I calculated density, effective hole mass, band gap and mean nearest-neighbour distance for 19 crystals that contain yttrium with r2SCAN, using the unnamed plane-wave code. The results are collected in the table below.

| crystal | structure | density (g/cm³) | hole mass (mₑ) | band gap (eV) | mean nearest-neighbour distance (Å) |
|---|---|---|---|---|---|
| YAlGa6N8 | C2/m | 6.694 | 0.44 | 0.6 | 2.04 |
| YScAl2In4N8 | Fmm2 | 6.706 | 0.54 | 1.1 | 2.20 |
| YSc2N3 | P2_1/m | 4.896 | 0.36 | 0.4 | 2.26 |
| LaYAl2O6 | P-3m1 | 4.969 | 1.79 | 4.2 | 1.94 |
| Y3Sc2GaN6 | C2/m | 5.511 | 0.43 | 0.9 | 2.26 |
| Y4InN5 | R-3m | 6.308 | 0.47 | 1.1 | 2.42 |
| Y2Sc3InN6 | Pm | 4.766 | 0.42 | 1.5 | 2.16 |
| YInTeSe | Ima2 | 5.631 | 0.23 | 0.3 | 2.95 |
| LaYGa2O6 | R32 | 6.748 | 1.66 | 4.6 | 2.04 |
| YSc3AlGaN6 | C2 | 4.929 | 0.50 | 1.4 | 2.10 |
| YScAl2O6 | R32 | 4.824 | 0.96 | 4.6 | 1.93 |
| Y2ScInN4 | R3m | 6.141 | 0.45 | 1.2 | 2.35 |
| Y2GaN3 | P3m1 | 5.024 | 2.36 | 0.9 | 2.10 |
| Lu3YO6 | Cm | 9.144 | 0.96 | 4.7 | 2.22 |
| Y2Sc2Ga2InN7 | Imm2 | 6.128 | 0.47 | 1.5 | 2.21 |
| YGa3N4 | Cm | 5.657 | 1.64 | 1.7 | 1.98 |
| Li2YSbTe2Se2 | P2/m | 5.022 | 0.27 | 0.9 | 2.89 |
| YSc4N5 | I4/m | 4.661 | 0.36 | 0.4 | 2.22 |
| Y2Sc3Al2InN8 | Pmm2 | 5.264 | 0.44 | 1.1 | 2.19 |

I find the largest effective hole mass for Y2GaN3 (2.36 mₑ) and the smallest for YInTeSe (0.23 mₑ). Sorting by band gap shows a tendency: the crystals with a larger band gap mostly have a larger effective hole mass. An exception is Y2Sc3InN6: its band gap (1.5 eV) is larger than that of Y2GaN3 (0.9 eV), yet its effective hole mass (0.42 mₑ) is smaller than that of Y2GaN3 (2.36 mₑ).